Here are density of states near the Fermi level and volume per atom for 10 crystals that contain molybdenum. The calculations used optB88-vdW and were carried out in VASP 6.6.1. The mean atomic mass is not a result of the calculations. It follows from the formula.

```
crystal    structure  mean atomic mass (u)  DOS within 0.2 eV of the Fermi level (states/eV per atom)  volume per atom (Å³)
Ti3Mo5         Im-3m                  77.9                                                      1.314                 15.66
TaMo            Cmmm                 138.4                                                      0.697                 16.86
CrMoN2      P6_3/mmc                  44.0                                                      0.660                  9.11
W7Mo            C2/m                 172.9                                                      0.505                 16.00
MnAlMo          I4mm                  59.3                                                      0.489                 13.55
Ti3Al4Mo3       Amm2                  53.9                                                      0.463                 15.85
NbMoN2          Pmm2                  54.2                                                      0.428                 10.67
LaMo2B2       I4/mmm                  70.5                                                      0.294                 15.80
WMoSi3Ge        P4mm                  72.8                                                      0.114                 14.27
MoSi2         I4/mmm                  50.7                                                      0.084                 13.77
```

The volume per atom ranges from 9.11 Å³ for CrMoN2 to 16.86 Å³ for TaMo. A higher mean atomic mass tends to go with a larger volume per atom. WMoSi3Ge and Ti3Al4Mo3 run against this tendency. The mean atomic mass of WMoSi3Ge is higher, at 72.8 u against 53.9 u. Yet its volume per atom is smaller, at 14.27 Å³ against 15.85 Å³.